# Maximum atomic spin moment and gap between filled and empty levels for a set of point defects in crystals that contain fluorine

For 7 point defects in crystals that contain fluorine, the maximum atomic spin moment and gap between filled and empty levels were calculated with SCAN using VASP. The values are given below. All structures were relaxed with r2SCAN before these calculations were carried out.

\begin{tabular}{lrrrr}
\hline
crystal & crystal structure & defect & max. spin moment of an atom (μB) & gap between filled and empty levels (eV) \\
\hline
LiAsF6 & R-3 & Sn-doped, cell of 32 atoms & 0.129 & 0.000 \\
AlF3 & R-3c & Cd-doped, cell of 32 atoms & 0.188 & 0.000 \\
Y2PF3 & Cmmm & Si-doped, cell of 24 atoms & 0.223 & 0.971 \\
KIF4 & I4/mcm & S-doped, cell of 24 atoms & 0.448 & 2.318 \\
BaIF & P4/nmm & 25\% S & 0.523 & 0.972 \\
SrF2 & fluorite & Ag-doped, cell of 24 atoms & 0.653 & 1.174 \\
CaMgF4 & I4\_1md & Au-doped, cell of 24 atoms & 0.681 & 1.460 \\
\hline
\end{tabular}

A larger maximum atomic spin moment mostly goes together with a larger gap between filled and empty levels in this table. An exception is found for Ag-doped SrF2 and S-doped KIF4: Ag-doped SrF2 has the larger maximum atomic spin moment of the two (0.653 μB against 0.448 μB), yet its gap between filled and empty levels is smaller (1.174 eV against 2.318 eV). In terms of maximum atomic spin moment, Au-doped CaMgF4 comes out on top with 0.681 μB, and Sn-doped LiAsF6 at the bottom with 0.129 μB.